For 18 crystals that contain aluminium I computed the elastic constant C44, bulk modulus and shear modulus with r2SCAN in the unnamed plane-wave code, and the results are collected in the table below.

```
crystal               C44 (GPa)  bulk modulus (GPa)  shear modulus (GPa)
Nb3AlC2 (P6_3/mmc)        159.6               211.4                145.4
Al5W (P6_322)             119.5               140.0                112.2
Al6Ni3PtRu2 (P4/mmm)      110.2               192.3                 97.7
Ti2Al5W (P4/mmm)          103.9               134.2                 75.5
Ti2Al5Mo (P4/mmm)         103.0               131.2                 72.6
TaAlO4 (I4_1/amd)          88.7               266.1                102.8
AlAgPtRu (F-43m)           88.2               199.9                 58.3
Sc2AlCo (P4/mmm)           82.5                85.5                 48.9
Hf2AlCu (P4/mmm)           72.8               125.2                 51.4
ThAl8Pd4 (I4/mmm)          66.5               135.8                 76.8
TiAl2Pt (P3m1)             59.7               136.2                 58.0
Al5GaAs3N3 (P3m1)          51.6               108.4                 53.3
Al3AsP2 (P3m1)             43.5                85.4                 49.3
GaAlP2 (P3m1)              43.3                88.9                 53.2
AlCu2Ag (P-3m1)            43.3               125.3                 43.6
AlAs (wurtzite)            35.8                75.8                 43.8
InAlSb2 (I-42d)            35.2                49.6                 27.3
Al2CuAg (P3m1)             34.1               108.4                 33.2
```

As a rough rule in this table, the bulk modulus is higher for crystals whose shear modulus is higher, although not every pair follows it. This does not hold for GaAlP2 and AlCu2Ag: the shear modulus of GaAlP2 is higher (53.2 GPa compared with 43.6 GPa), but its bulk modulus is lower, 88.9 GPa against 125.3 GPa. Al3AsP2 versus Al2CuAg breaks the pattern too. Although Al3AsP2 is the one with the higher shear modulus (49.3 GPa, where Al2CuAg has 33.2 GPa), its bulk modulus is lower, with 85.4 GPa for Al3AsP2 compared with 108.4 GPa for Al2CuAg. Of all the entries, TaAlO4 shows the highest bulk modulus (266.1 GPa) and InAlSb2 the lowest (49.6 GPa).